## Calculated lattice parameter c and volume per atom for crystals of space group P-4m2

For 8 crystals of space group P-4m2 I computed the lattice parameter c and volume per atom using optB86b-vdW as implemented in VASP. The values are collected below. The mean atomic mass is determined by the formula and is not a computed result.

```
crystal  c (Å)  mean atomic mass (u)  volume per atom (Å³)
GaInBi2  6.597                 150.6                35.627
Ge2SnPb  6.308                 117.8                31.285
GaAgTe2  6.484                 108.2                30.774
GaAgSe2  6.312                  83.9                25.006
Ge3C     5.307                  57.5                17.643
Al2AsP   5.596                  40.0                21.912
MgGeP2   5.931                  39.7                22.360
B2AsN    4.301                  27.6                 9.636
```

Where the volume per atom is larger, the lattice parameter c tends to be larger too, with some exceptions. Compare Ge2SnPb with GaAgTe2: the first has the larger volume per atom (31.285 Å³ against 30.774 Å³) and still the smaller lattice parameter c (6.308 Å against 6.484 Å). The largest lattice parameter c here belongs to GaInBi2, at 6.597 Å. At the other end is B2AsN, with 4.301 Å.